# The volume per atom, formation energy, minimum optical phonon frequency and maximum zone-centre phonon frequency without LO shift of crystals of three elements from calculation

Each of the 13 crystals of three elements in the table has been treated with SevenNet-0 in SevenNet, and the volume per atom, formation energy, minimum optical phonon frequency and maximum zone-centre phonon frequency without LO shift given there are the results of these calculations.

```
crystal	structure	volume per atom (Å³)	formation energy (eV/atom)	min. optical phonon at Γ (cm⁻¹)	max. phonon at Γ, no LO shift (cm⁻¹)
FeNi3B4	Cm	8.1	-0.30	105	627.3
AlInO3	R3	11.2	-2.19	104	647.8
Ni2PdPt	C2/m	13.5	0.00	96	242.5
TaCo2Ag	P4/mmm	13.9	0.18	81	186.0
Al3CoCu	P3m1	14.2	-0.42	121	320.4
Ni2PBr	P-6m2	15.4	-0.24	-81	332.8
Be4CdS5	I-4m2	16.4	-0.93	55	596.9
AgAuPt2	Pmm2	16.7	-0.01	45	165.7
SrPb2F6	I4/mmm	18.8	-2.73	-99	387.7
Ti2GeO6	C222	19.2	-2.59	-38	971.2
AlAuS2	P6_3/mmc	20.1	-0.71	34	377.4
Si2Ge3Sn	Imm2	24.1	0.02	67	335.9
Ba2TeO	R-3m	31.6	-2.03	-74	203.3
```

Of the crystals listed, Ba2TeO has the largest volume per atom, at 31.6 Å³, and FeNi3B4 the smallest, at 8.1 Å³. Where the volume per atom is larger, the minimum optical phonon frequency is usually lower.

The tendency is not without exceptions. Thus Si2Ge3Sn has a larger volume per atom than Ni2PBr (24.1 Å³ against 15.4 Å³), yet its minimum optical phonon frequency is higher: 67 cm⁻¹ compared with −81 cm⁻¹. A mean volume per atom of 12.3 Å³ holds for the 3 crystals that contain nickel, and one of 18.6 Å³ for all other entries. Among the phonon frequencies tabulated here, those with a negative sign should be read as imaginary. An imaginary frequency signals that the structure cannot be stable in this form.